**The minimum direct gap, effective hole mass, density and effective electron mass of crystals that contain nitrogen from calculation**

The calculations used rev-vdW-DF2 as implemented in VASP. They were carried out for 9 crystals that contain nitrogen. The table gives the resulting minimum direct gap, effective hole mass, density and effective electron mass.

| crystal | structure | minimum direct gap (eV) | hole mass (mₑ) | density (g/cm³) | electron mass (mₑ) |
|---|---|---|---|---|---|
| AlB4P2N3 | Cm | 1.55 | 0.505 | 2.3 | 0.559 |
| AlB3PN3 | Imm2 | 2.17 | 0.555 | 2.4 | 0.547 |
| Al3B3PN5 | Amm2 | 1.54 | 1.480 | 2.6 | 0.443 |
| AlBN2 | Aem2 | 3.30 | 1.000 | 2.7 | 0.543 |
| AlN | wurtzite | 4.19 | 0.697 | 3.2 | 0.303 |
| Mg2SiSnN4 | I-4 | 2.36 | 1.082 | 4.2 | 0.259 |
| AlGa2BN4 | P3m1 | 2.52 | 0.834 | 5.2 | 0.293 |
| ZnPbNCl | P3m1 | 1.70 | 1.184 | 5.8 | 0.339 |
| AgBiHN | R3m | 1.18 | 0.612 | 8.7 | 0.386 |

The highest density in the table belongs to AgBiHN, with 8.7 g/cm³. The lowest belongs to AlB4P2N3, with 2.3 g/cm³. In most pairs of crystals, the one with the higher density has the smaller effective electron mass. AgBiHN does not fit this pattern when set beside Mg2SiSnN4. Its density is higher, 8.7 g/cm³ against 4.2 g/cm³. Its effective electron mass is larger, 0.386 mₑ against 0.259 mₑ. The mean density is 3.1 g/cm³ for the 6 crystals that contain aluminium. For the rest it is 6.2 g/cm³.